## Crystals of two elements: longitudinal speed of sound, density, bulk modulus and transverse speed of sound

The table below lists the calculated longitudinal speed of sound, density, bulk modulus and transverse speed of sound of 8 crystals of two elements. All values were obtained with PET-OMAD-S in UPET 0.3.1.

```
crystal	longitudinal speed of sound (km/s)	density (g/cm³)	bulk modulus (GPa)	transverse speed of sound (km/s)
AlAu3 (Cu3Au type)	3.2	15.61	144.35	0.8
KBr (rock salt)	3.0	2.81	14.89	1.7
Zn4C3 (R-3m)	5.2	5.90	130.20	1.9
LuPt3 (Cu3Au type)	4.0	19.24	190.45	2.1
Al3Ir (P-6m2)	4.7	7.43	113.76	2.2
GeSe (rock salt)	4.4	5.85	70.51	2.4
Al3Cu4 (C2/m)	5.4	6.21	119.22	2.8
Si7Ge (Amm2)	7.4	2.75	85.02	4.2
```

Among these crystals, LuPt3 has the highest density (19.24 g/cm³), while Si7Ge has the lowest (2.75 g/cm³). There is a general tendency for the density to be higher in crystals whose bulk modulus is higher. Against this trend, Zn4C3 has a higher bulk modulus than Al3Ir (130.20 GPa versus 113.76 GPa), and still the density of Zn4C3 is lower: 5.90 g/cm³ against 7.43 g/cm³.